In this example, the unnamed code and rVV10 were used to calculate the lattice parameter b, lattice parameter c and mean nearest-neighbour distance for 7 crystals of space group Imm2 that contain selenium, and the results are collected in the table below.

```
crystal      b (Å)  c (Å)  mean nearest-neighbour distance (Å)
WMo3Se8      26.27  5.812                               2.5692
W3MoSe8      26.33  5.809                               2.5714
W2TeSe3      27.21  5.892                               2.6059
WMo3Te4Se4   27.67  6.000                               2.6351
WMo3Te6Se2   28.18  6.113                               2.7023
NbMo3Te6Se2  27.98  6.159                               2.7130
Mo3SnTe6Se2  30.26  6.082                               2.7630
```

One trend stands out: when the lattice parameter c is larger, the mean nearest-neighbour distance is in most cases larger too. Not every pair follows it. Compare WMo3Se8 and W3MoSe8: the lattice parameter c of WMo3Se8 is 5.812 Å, that of W3MoSe8 is 5.809 Å, but for the mean nearest-neighbour distance we find 2.5692 Å for WMo3Se8 and 2.5714 Å for W3MoSe8, so the mean nearest-neighbour distance of WMo3Se8 is smaller.

These results do not tell us which of the crystals can be made. Some of them have only ever existed on paper.